Calculated values of minimum direct gaps, crystals that contain oxygen

This table collects calculated minimum direct gaps for 14 crystals that contain oxygen. The calculations used r2SCAN and were carried out in VASP 6.6.1. All structures had previously been relaxed with LDA. The column for mean atomic mass is derived from the formula of each crystal and involves no calculation.

| crystal | minimum direct gap (eV) | mean atomic mass (u) |
|---|---|---|
| BaZr2PbO6 (Amm2) | 4.38 | 62 |
| ZrO2 (P2_1/c) | 4.24 | 41 |
| BaZr2PbO6 (P4/mmm) | 4.03 | 62 |
| Na2H2SeO (Pm) | 3.32 | 24 |
| Mg2CdO3 (P-3m1) | 3.02 | 35 |
| Cs4WSeO6 (P3) | 2.84 | 74 |
| NbAlO4 (P-4m2) | 2.70 | 31 |
| LuNbO4 (P-4m2) | 2.61 | 55 |
| ZrSiO4 (Cmmm) | 2.01 | 31 |
| WTeO6 (P4mm) | 1.95 | 51 |
| SnO2 (rutile) | 1.91 | 50 |
| La2TiRuO6 (Fm-3m) | 1.19 | 52 |
| Sc4GaCuO8 (F-43m) | 0.57 | 32 |
| HfWO5 (Amm2) | 0.35 | 63 |

Of the crystals in the table, BaZr2PbO6 (Amm2) has the largest minimum direct gap, at 4.38 eV, and HfWO5 has the smallest minimum direct gap, at 0.35 eV. Knowing the minimum direct gap of a crystal here says little about its mean atomic mass.